With r2SCAN in GPAW, the maximum atomic spin moments were calculated for 11 crystals that contain molybdenum. The results are listed in the table. Relaxation of the structures was done beforehand, with PBEsol. The mean atomic mass is not a result of the calculations. It follows from the formula. Calculations of this kind do not show whether all of these crystals can be made. Some of them exist only on paper.

| crystal | max. spin moment of an atom (μB) | mean atomic mass (u) |
|---|---|---|
| Ti2CoMo (P4/mmm) | 0.0 | 62.65 |
| NiMoSi (half-Heusler) | 1.3 | 60.91 |
| CuMoF6 (R-3) | 1.3 | 34.19 |
| CsVMo2O8 (P-3m1) | 1.6 | 41.98 |
| CdMoF6 (R-3) | 1.7 | 40.29 |
| MgMoF6 (R-3) | 1.7 | 29.28 |
| AlFe2Mo (I4/mmm) | 1.9 | 58.66 |
| Au4Mo (C2/m) | 2.2 | 176.77 |
| MoF3 (R-3c) | 2.5 | 38.24 |
| Rb2LiMoF6 (Fm-3m) | 2.5 | 38.78 |
| Cs2LiMoF6 (Fm-3m) | 2.5 | 48.27 |

Between mean atomic mass and maximum atomic spin moment, no clear connection appears in this table. The crystals that contain fluorine number 6. A mean maximum atomic spin moment of 2.0 μB is found for them, against 1.4 μB for the rest.